### Computed surface energy and band gap of films with (11-20) faces

The surface energy and band gap of 17 films with (11-20) faces were calculated with PBEsol in GPAW with local orbitals and are gathered in the table that follows.

| crystal | crystal structure | film | surface energy (J/m²) | band gap (eV) |
|---|---|---|---|---|
| AsP(11-20) | R3m | 10.9 Å | 0.84 | 0.000 |
| NaNbSe2(11-20) | P6_3/mmc | 8.8 Å | 1.17 | 0.000 |
| Sn2SbBr(11-20) | P-6m2 | 6.4 Å | 0.47 | 0.000 |
| LiMg7(11-20) | P-6m2 | 6.3 Å | 0.80 | 0.000 |
| WO3(11-20) | P6/mmm | 12.3 Å | 1.27 | 0.000 |
| PdBi(11-20) | NiAs type | 10.7 Å | 0.93 | 0.000 |
| AgAu2(11-20) | P-3m1 | 4.3 Å | 1.50 | 0.000 |
| NbVN2(11-20) | P-6m2 | 4.3 Å | 3.06 | 0.000 |
| AuSnBi(11-20) | P3m1 | 6.3 Å | 0.70 | 0.000 |
| GeTe(11-20) | R3m | 8.3 Å | 0.39 | 0.632 |
| InAuTe2(11-20) | P3m1 | 6.8 Å | 0.20 | 0.661 |
| Cd2HgTe2Se(11-20) | P3m1 | 9.0 Å | 0.29 | 1.104 |
| MgHgTeSe(11-20) | P3m1 | 8.9 Å | 0.27 | 1.312 |
| InAlSb2(11-20) | P3m1 | 4.5 Å | 0.45 | 1.485 |
| In2SbP(11-20) | R3m | 4.4 Å | 0.43 | 1.546 |
| CdS(11-20) | wurtzite | 6.2 Å | 0.51 | 2.065 |
| LiCuBrCl(11-20) | P3m1 | 7.8 Å | 0.18 | 2.188 |

There is a broad tendency for the band gap to move opposite to the surface energy, so that a higher surface energy mostly comes with a smaller band gap. Compare CdS(11-20) with InAuTe2(11-20). The former has the higher surface energy, 0.51 J/m² against 0.20 J/m², but its band gap is larger, 2.065 eV against 0.661 eV. Taking only the 4 crystals that contain tellurium, the surface energy averages 0.29 J/m², whereas the others average 0.95 J/m². The surface energy ranges from 0.18 J/m² for LiCuBrCl(11-20) to 3.06 J/m² for NbVN2(11-20).